**Calculated effective hole mass and basal-plane lattice thermal conductivity at 300 K of crystals with the wurtzite structure**

The table lists the effective hole mass and basal-plane lattice thermal conductivity at 300 K of 9 crystals with the wurtzite structure, calculated with PBEsol in GPAW.

| crystal | hole mass (mₑ) | basal-plane lattice thermal conductivity at 300 K (W/(m K)) |
|---|---|---|
| CdSe | 0.167 | 7.3 |
| CdTe | 0.169 | 5.0 |
| ZnSe | 0.261 | 16.7 |
| CdS | 0.323 | 13.7 |
| BeTe | 0.348 | 69.8 |
| ZnO | 0.399 | 46.9 |
| GeC | 0.463 | 253.7 |
| MgS | 0.678 | 30.1 |
| BN | 0.690 | 726.5 |

Among the crystals listed, BN has the highest basal-plane lattice thermal conductivity at 300 K (726.5 W/(m K)) and CdTe the lowest (5.0 W/(m K)). A higher basal-plane lattice thermal conductivity at 300 K is, for the most part, accompanied by a larger effective hole mass. The tendency does not hold for BeTe and MgS. Although BeTe has a higher basal-plane lattice thermal conductivity at 300 K (69.8 W/(m K), against 30.1 W/(m K) for MgS), its effective hole mass of 0.348 mₑ is smaller than the 0.678 mₑ of MgS. In the series CdS 13.7 W/(m K), CdSe 7.3 W/(m K), CdTe 5.0 W/(m K), where one element moves down its group, the basal-plane lattice thermal conductivity at 300 K falls at each step.